For 16 crystals of space group P3m1 that contain carbon, the table gives the density, formation energy and volume per atom as calculated with rVV10 in VASP 6.6.1.

\begin{tabular}{lrrr}
\hline
crystal & density (g/cm³) & formation energy (eV/atom) & volume per atom (Å³) \\
\hline
Si4GeC3 & 3.3 & 0.0607 & 13.745 \\
AlBSeC & 4.2 & 0.2904 & 12.808 \\
HfSi3Ge2C2 & 5.8 & 0.1800 & 15.578 \\
Si3GeSnC3 & 4.4 & 0.0129 & 14.643 \\
Si3SnPbC3 & 5.9 & 0.0194 & 15.662 \\
Si5GeC4 & 3.3 & 0.0000 & 13.270 \\
Nb3GeSnC3 & 5.9 & 0.1562 & 17.748 \\
Pb2Te5SeC & 6.9 & 0.3742 & 30.408 \\
GeSn5C4 & 6.2 & 0.7630 & 19.104 \\
GePb4C3 & 8.5 & 1.2382 & 22.953 \\
Si3Ge2SnC2 & 4.6 & 0.2136 & 16.718 \\
Si3Ge2PbC2 & 5.6 & 0.2425 & 17.175 \\
GePb5C4 & 8.6 & 1.2718 & 22.299 \\
ZrSi3Ge2C2 & 4.6 & 0.1657 & 15.680 \\
Ge2Te5SeC & 5.9 & 0.4559 & 27.113 \\
GeSnPb3C3 & 7.9 & 1.1377 & 22.266 \\
\hline
\end{tabular}

In the table, Pb2Te5SeC has the largest volume per atom, at 30.408 Å³, and AlBSeC has the smallest volume per atom, at 12.808 Å³. A higher density generally goes with a larger volume per atom.

Compare Si3SnPbC3 with Si3Ge2PbC2: the density is 5.9 g/cm³ and 5.6 g/cm³, so Si3SnPbC3 has the higher density. The volume per atom of Si3SnPbC3 (15.662 Å³) is nevertheless smaller than that of Si3Ge2PbC2 (17.175 Å³). Definition: density = mean atomic mass / volume per atom. For mass in u and volume in Å³, the conversion factor to g/cm³ is 1.6605. Averaged over the 8 crystals that contain silicon, the volume per atom is 15.309 Å³. Averaged over the others, it is 21.837 Å³.